## Formation energy, band gap and volume per atom of crystals that contain silicon

Using the unnamed code with HSE06, I obtained formation energy, band gap and volume per atom for 8 crystals that contain silicon. These are listed in the table.

| crystal | structure | formation energy (eV/atom) | band gap (eV) | volume per atom (Å³) |
|---|---|---|---|---|
| Si3GeSn2N8 | Cc | -0.46 | 3.50 | 12.6 |
| SiSn3 | I-42d | 0.27 | 0.00 | 24.4 |
| SrSiO3 | cubic perovskite | -2.82 | 4.85 | 9.7 |
| Li2SiF6 | P321 | -3.28 | 10.87 | 9.9 |
| ThLaPt4Si4 | Cmmm | -1.17 | 0.00 | 18.0 |
| SiPbO4 | F-43m | -1.55 | 3.04 | 23.8 |
| SiSnP2 | I-42d | 0.07 | 0.00 | 21.4 |
| CoSi2 | fluorite | -0.32 | 0.00 | 12.4 |

- The highest formation energy in the table belongs to SiSn3 (0.27 eV/atom), the lowest to Li2SiF6 (-3.28 eV/atom).
- As a rule, the formation energy is lower where the band gap is larger, though not in every case.
- Si3GeSn2N8 and ThLaPt4Si4 are an exception. Si3GeSn2N8 has the larger band gap (3.50 eV against 0.00 eV). Yet its formation energy is higher, at -0.46 eV/atom against -1.17 eV/atom.
- Averaged over the 3 crystals that contain tin, the formation energy is -0.04 eV/atom, against -1.83 eV/atom for the remaining ones.